Here we look at 15 films with (110) faces that contain tantalum. Their density of states near the Fermi level and work function were calculated with r2SCAN, using VASP, and are given in the table. Before these calculations, the crystal structures had been relaxed with PBEsol.

```
crystal         crystal structure                     film  DOS within 0.2 eV of the Fermi level (states/eV per atom)  work function (eV)
TaAlCo2(110)               P4/mmm                    7.9 Å                                                      0.948                4.59
Ta2NbC3(110)                    –   9 Å, Nb at the surface                                                      0.324                3.74
ZrTaC2(110)                P4/mmm                    6.8 Å                                                      0.264                3.20
TaReTe2S2(110)               Imm2                   10.2 Å                                                      0.416                4.72
TaNbC2(110)                P4/mmm                    4.4 Å                                                      0.332                3.21
Ta3Nb2C5(110)                   –   8 Å, Nb at the surface                                                      0.454                3.71
TaCo2Mo(110)                 Pmmm                    6.5 Å                                                      1.171                4.85
TaVC2(110)                 P4/mmm                    4.3 Å                                                      0.448                3.44
Ta2Mo(110)                      –  14 Å, Mo at the surface                                                      1.135                4.45
HfTa2C3(110)                    –   9 Å, Hf at the surface                                                      0.335                3.26
Ta2W(110)                       –   14 Å, W at the surface                                                      1.105                4.76
TaAlRu2(110)               P4/mmm                    8.7 Å                                                      0.521                4.70
Ta(110)                         –  14 Å, Ta at the surface                                                      1.192                4.87
TiTa2W2C5(110)             I4/mmm                    6.6 Å                                                      0.511                3.80
TaWO4(110)                 I4_1md                    4.9 Å                                                      0.330                4.65
```

- Looking at the work function, the two ends are Ta(110) (4.87 eV) and ZrTaC2(110) (3.20 eV).
- Crystals with a larger work function mostly also have a higher density of states near the Fermi level.
- TaWO4(110) and Ta3Nb2C5(110) depart from this pattern. The work function is larger for TaWO4(110) (4.65 eV) than for Ta3Nb2C5(110) (3.71 eV), yet the density of states near the Fermi level of TaWO4(110), at 0.330 states/eV per atom, is lower than the 0.454 states/eV per atom found for Ta3Nb2C5(110).